For 12 crystals of space group I-4, the table reports the band gap, mean nearest-neighbour distance and density, computed at the PBEsol level in GPAW. Mean atomic masses are included for reference. They follow from the formula of each crystal.

\begin{tabular}{lrrrr}
\hline
crystal & mean atomic mass (u) & band gap (eV) & mean nearest-neighbour distance (Å) & density (g/cm³) \\
\hline
Al4AsP3O16 & 22 & 5.02 & 1.61 & 2.333 \\
AlSbO4 & 35 & 3.24 & 1.78 & 3.084 \\
AgMo2BiO8 & 53 & 2.01 & 1.89 & 6.736 \\
Hf5SiN8 & 74 & 1.75 & 1.94 & 9.651 \\
SiSnS4 & 46 & 2.10 & 2.18 & 3.103 \\
ZnCdCl4 & 53 & 3.51 & 2.30 & 3.180 \\
MgSi2GeP4 & 35 & 0.00 & 2.32 & 2.863 \\
Al5AsP4 & 33 & 1.41 & 2.38 & 2.640 \\
CdCuAgGeSe4 & 84 & 0.00 & 2.44 & 5.780 \\
Be4HgTe5 & 87 & 1.81 & 2.47 & 6.028 \\
GaCuHg2Te4 & 131 & 0.00 & 2.62 & 7.140 \\
Ga2CdTe4 & 109 & 1.13 & 2.66 & 5.780 \\
\hline
\end{tabular}

Of the crystals listed, Ga2CdTe4 has the largest mean nearest-neighbour distance (2.66 Å) and Al4AsP3O16 the smallest (1.61 Å). Crystals with a larger band gap tend to have a smaller mean nearest-neighbour distance, although the relation is not strict.

ZnCdCl4 and AgMo2BiO8 run against the tendency: with a band gap of 3.51 eV against 2.01 eV, ZnCdCl4 has the larger band gap, whereas its mean nearest-neighbour distance, 2.30 Å against 1.89 Å, is larger. A second departure from the tendency appears in the comparison of Be4HgTe5 with MgSi2GeP4. Here Be4HgTe5 has the larger band gap (1.81 eV versus 0.00 eV), whereas its mean nearest-neighbour distance, 2.47 Å, is larger than the 2.32 Å computed for MgSi2GeP4.